What follows is a table of density, transverse speed of sound, shear modulus and maximum zone-centre phonon frequency without LO shift for 8 crystals of space group C2/m, computed with MACE-MPA-0+D3(BJ) in MACE.

| crystal | density (g/cm³) | transverse speed of sound (km/s) | shear modulus (GPa) | max. phonon at Γ, no LO shift (cm⁻¹) |
|---|---|---|---|---|
| Zr3GeO8 | 5.389 | 4.0 | 86.76 | 754.0 |
| Ca2TiPtO6 | 6.166 | 3.7 | 82.98 | 731.5 |
| YAl2Cu3O6 | 5.128 | 3.5 | 61.89 | 732.8 |
| YTaO4 | 5.978 | 2.5 | 38.36 | 820.8 |
| LaTaPb2O6 | 8.902 | 2.0 | 37.37 | 730.3 |
| ZrHfSn2S8 | 4.616 | 2.3 | 25.32 | 333.4 |
| Hf2Zn2GeO8 | 7.171 | 1.8 | 23.46 | 684.3 |
| Cs2PbSe3 | 4.918 | 1.1 | 5.60 | 201.5 |

- The shear modulus and the transverse speed of sound mostly move together in this table, with a higher shear modulus usually meaning a higher transverse speed of sound.
- An example that does not fit is LaTaPb2O6, whose shear modulus of 37.37 GPa is higher than the 25.32 GPa of ZrHfSn2S8, while its transverse speed of sound, at 2.0 km/s, is lower than the 2.3 km/s of ZrHfSn2S8.
- Zr3GeO8 has the highest transverse speed of sound in the table, at 4.0 km/s. The lowest transverse speed of sound belongs to Cs2PbSe3, at 1.1 km/s.